**Densities of states near the Fermi level of crystals of space group R-3m**

For 7 crystals of space group R-3m, the densities of states near the Fermi level were calculated with PBE. The calculations were run in Quantum ESPRESSO, and the results are collected in the table. Prior to these calculations, the structures were relaxed with PBEsol. The mean atomic mass column is obtained from the formula alone, not from the calculations.

```
crystal   mean atomic mass (u)  DOS within 0.2 eV of the Fermi level (states/eV per atom)
Ti2Al3                      35                                                       1.02
CoRu                        80                                                       1.33
HfTiSe4                     90                                                       0.53
Hf5Al2C3                    98                                                       0.26
RhRu                       102                                                       0.99
IrRu                       147                                                       0.90
PtRh                       149                                                       1.68
```

When the density of states near the Fermi level and the mean atomic mass are compared across the table, no consistent relation is found. The density of states near the Fermi level of PtRh, 1.68 states/eV per atom, is the highest value in the table. At the other end, 0.26 states/eV per atom is obtained for Hf5Al2C3.